### Calculated density, lattice parameter a and net spin moment per atom of crystals with the cubic Laves structure

The table lists the density, lattice parameter a and net spin moment per atom of 8 crystals with the cubic Laves structure. All values were calculated with PBEsol in VASP.

| crystal | density (g/cm³) | a (Å) | net moment per atom (μB) |
|---|---|---|---|
| EuAl2 | 5.45 | 7.95 | 2.32 |
| TmAl2 | 6.28 | 7.78 | 0.43 |
| DyAl2 | 6.14 | 7.77 | 1.61 |
| EuPd2 | 10.76 | 7.66 | 2.32 |
| GdPt2 | 16.48 | 7.61 | 0.00 |
| GdRu2 | 11.46 | 7.47 | 0.00 |
| AlFe2 | 6.46 | 6.58 | 1.01 |
| Co2W | 14.40 | 6.53 | 0.11 |

Of all entries, EuAl2 shows the largest lattice parameter a, 7.95 Å. At the other end is Co2W, with 6.53 Å. In most cases, where the lattice parameter a is larger, the density is lower. Not all pairs follow the trend. GdPt2 has a larger lattice parameter a than AlFe2 (7.61 Å vs. 6.58 Å). Its density is higher, though: 16.48 g/cm³ vs. 6.46 g/cm³. AlFe2 and Co2W have nearly the same lattice parameter a, 6.58 Å and 6.53 Å. Their density differs clearly: 6.46 g/cm³ against 14.40 g/cm³.